Calculations with SevenNet-l3i5, run in SevenNet 0.13.0, supplied the density and mean nearest-neighbour distance of the 10 crystals of space group I-42m collected in the table below. One column stands apart: the mean atomic mass is read off the formula, not obtained from the calculations.

| crystal | density (g/cm³) | mean atomic mass (u) | mean nearest-neighbour distance (Å) |
|---|---|---|---|
| SrCaRu2O6 | 5.81 | 42.58 | 2.10 |
| ZrAl2PbO6 | 7.03 | 44.84 | 2.02 |
| ZnAg2PbS4 | 5.29 | 77.07 | 2.44 |
| HfAl2PbO6 | 8.48 | 53.56 | 2.01 |
| AlIn3P4 | 4.10 | 61.92 | 2.47 |
| GeSn3O8 | 6.81 | 46.40 | 1.96 |
| La2ZrPbO6 | 6.49 | 67.22 | 2.26 |
| InAg2AsO4 | 5.72 | 58.68 | 2.03 |
| Hf3NbO8 | 9.21 | 63.03 | 2.03 |
| TiAl2PbO6 | 6.56 | 40.50 | 1.98 |

There is a general trend linking the two properties. Crystals whose density is higher mostly have a mean nearest-neighbour distance that is smaller. The comparison between Hf3NbO8 and TiAl2PbO6 breaks the pattern. The density is 9.21 g/cm³ for Hf3NbO8 and 6.56 g/cm³ for TiAl2PbO6, but the mean nearest-neighbour distance of Hf3NbO8, 2.03 Å, is larger than the 1.98 Å found for TiAl2PbO6. The largest mean nearest-neighbour distance in the table belongs to AlIn3P4, at 2.47 Å, while GeSn3O8 sits at the other end with 1.96 Å.